## Density and maximum zone-centre phonon frequency without LO shift across a set of crystals of three elements

The table below lists the calculated density and maximum zone-centre phonon frequency without LO shift of 10 crystals of three elements, obtained with PET-MAD-S 1.6 in UPET. Only the mean atomic mass is not computed here. It is fixed by the formula of each crystal.

| crystal | structure | density (g/cm³) | mean atomic mass (u) | max. phonon at Γ, no LO shift (cm⁻¹) |
|---|---|---|---|---|
| TaSi7C8 | R3m | 4.55 | 29.60 | 892.2 |
| Ta3SbO10 | Pmm2 | 7.11 | 58.90 | 981.4 |
| SnPb6Te7 | R-3m | 7.69 | 161.08 | 124.1 |
| GaBP2 | P-4m2 | 3.80 | 35.62 | 687.4 |
| MoSiGe | Fdd2 | 7.72 | 65.55 | 356.0 |
| GaIn3P4 | I-43m | 5.67 | 67.26 | 315.3 |
| WSO6 | P42_12 | 4.79 | 38.99 | 1278.1 |
| Ta2Nb3C5 | R-3m | 10.34 | 70.07 | 603.0 |
| Sn5Te3S2 | I4/mmm | 5.84 | 104.05 | 173.1 |
| AgRu2W | Heusler | 13.96 | 123.46 | 214.9 |

Broadly, crystals with a higher maximum zone-centre phonon frequency without LO shift tend to have a lower mean atomic mass. Still, there are departures from the trend, such as Ta3SbO10 and GaBP2. Here Ta3SbO10 has the higher maximum zone-centre phonon frequency without LO shift, at 981.4 cm⁻¹ against 687.4 cm⁻¹, while its mean atomic mass is higher, at 58.90 u against 35.62 u. WSO6 and TaSi7C8 also go against the tendency. With 1278.1 cm⁻¹, WSO6 has the higher maximum zone-centre phonon frequency without LO shift of the two (TaSi7C8: 892.2 cm⁻¹), but its mean atomic mass of 38.99 u is higher than the 29.60 u found for TaSi7C8.